In this experiment the outward shift of the neighbours and defect formation energy of 8 point defects in crystals that contain rhenium were computed with PBEsol, and VASP was used for all runs. The table collects the results.

\begin{tabular}{lrrrr}
\hline
crystal & crystal structure & defect & mean outward shift of neighbours (Å) & defect formation energy (eV) \\
\hline
RuRe & R-3m & Re vacancy, cell of 31 atoms & -0.05 & 3.07 \\
ReMoS4 & – & Mo vacancy, sheet, cell of 35 atoms & -0.05 & 2.10 \\
RuReB4 & P-6m2 & B vacancy (site 2 of 2), cell of 23 atoms & -0.04 & 2.67 \\
Ti5Re24 & I-43m & Ti vacancy (next to 12 Re and 4 Ti), cell of 28 atoms & -0.02 & 3.11 \\
Re2C & P6\_3/mmc & Re vacancy, cell of 23 atoms & 0.01 & 4.75 \\
Re3WB8 & Imm2 & B vacancy (site 4 of 4), cell of 23 atoms & 0.04 & 3.29 \\
KReO4 & I4\_1/a & O vacancy, cell of 23 atoms & 0.16 & 4.09 \\
ReW2O9 & Cmmm & O vacancy (site 2 of 4), cell of 23 atoms & 0.18 & 4.36 \\
\hline
\end{tabular}

Crystals with a higher defect formation energy tend to have a larger outward shift of the neighbours as well. The Re vacancy in Re2C and the O vacancy in KReO4 go against this tendency: the Re vacancy in Re2C has the higher defect formation energy (4.75 eV against 4.09 eV), yet its outward shift of the neighbours is smaller, 0.01 Å against 0.16 Å. All defects considered here are neutral. Their energies refer to atoms exchanged with the pure elements.